### Crystals of space group R3m: maximum zone-centre phonon frequency without LO shift and longitudinal speed of sound

For 13 crystals of space group R3m, the maximum zone-centre phonon frequency without LO shift and longitudinal speed of sound were calculated at the PBEsol level using the unnamed plane-wave code. The results are collected in the following table.

```
crystal      max. phonon at Γ, no LO shift (cm⁻¹)  longitudinal speed of sound (km/s)
Cd5Se4S                                     273.5                                3.68
MgInAsSe                                    279.6                                4.17
Sc2GaIn2N5                                  626.4                                7.12
Sr2ClF3                                     330.6                                4.28
Hf2CoCuGe2                                  265.7                                4.96
Hg5Te4Se                                    158.3                                2.79
Al3Ga2AsP4                                  462.6                                6.58
AlGa2In2As5                                 359.6                                4.56
Al3Ga2As5                                   378.2                                5.38
TiVC                                        702.0                                6.84
Ga2In5As7                                   249.7                                4.18
Ti7VC4                                      739.4                                7.15
VMoC2                                       648.5                                7.02
```

At one end of the maximum zone-centre phonon frequency without LO shift range stands Ti7VC4 with 739.4 cm⁻¹. At the other end stands Hg5Te4Se with 158.3 cm⁻¹. As a rule, though not without exception, a crystal with a higher longitudinal speed of sound also has a higher maximum zone-centre phonon frequency without LO shift. Compare Sc2GaIn2N5 and TiVC: the longitudinal speed of sound is 7.12 km/s for Sc2GaIn2N5 and 6.84 km/s for TiVC, so Sc2GaIn2N5 has the higher longitudinal speed of sound. Its maximum zone-centre phonon frequency without LO shift, however, is lower: 626.4 cm⁻¹ against 702.0 cm⁻¹. The tendency fails for Hf2CoCuGe2 and MgInAsSe too. Although the longitudinal speed of sound of Hf2CoCuGe2, 4.96 km/s, is higher than that of MgInAsSe, 4.17 km/s, the maximum zone-centre phonon frequency without LO shift of Hf2CoCuGe2, 265.7 cm⁻¹, is lower than that of MgInAsSe, 279.6 cm⁻¹. The mean maximum zone-centre phonon frequency without LO shift is 696.6 cm⁻¹ over the 3 crystals that contain vanadium and 338.4 cm⁻¹ over the rest.

Calculations of this type do not establish that all of these crystals can be made, and some have never been more than a model.